Crystals of three elements: minimum direct gaps

For 14 crystals of three elements, the table gives minimum direct gaps. The values come from HSE03 calculations that I run in the unnamed code. The geometries are those relaxed with rVV10, a separate step with another method. No calculation goes into the mean atomic mass. The formula fixes it.

| crystal | mean atomic mass (u) | minimum direct gap (eV) |
|---|---|---|
| AlB5P6 (P-62m) | 22 | 1.013 |
| WMo3O12 (Pm) | 41 | 3.356 |
| AlB5As6 (P-62m) | 44 | 0.952 |
| WMoO6 (Amm2) | 47 | 1.724 |
| ZnSnO2 (P4mm) | 54 | 2.470 |
| Cd5Ge3O8 (Cm) | 57 | 1.817 |
| GaSBr (Pmmn) | 61 | 2.120 |
| PbTiO3 (P4mm) | 61 | 3.714 |
| PtSnS4 (P-3m1) | 74 | 1.768 |
| SnPbO3 (P4mm) | 75 | 2.985 |
| Sc2TeSe2 (R-3m) | 75 | 2.168 |
| ZnPbO2 (P4mm) | 76 | 3.005 |
| LuSBr (Pmmn) | 96 | 3.634 |
| W2Te3Se (P3m1) | 138 | 0.681 |

Of all the crystals here, PbTiO3 comes out with the largest minimum direct gap (3.714 eV), while W2Te3Se has the smallest (0.681 eV). In this table, the mean atomic mass does not follow the minimum direct gap in any clear way. Averaged over the crystals that contain lead, 3 in all, the minimum direct gap is 3.235 eV. For the rest it is 1.973 eV.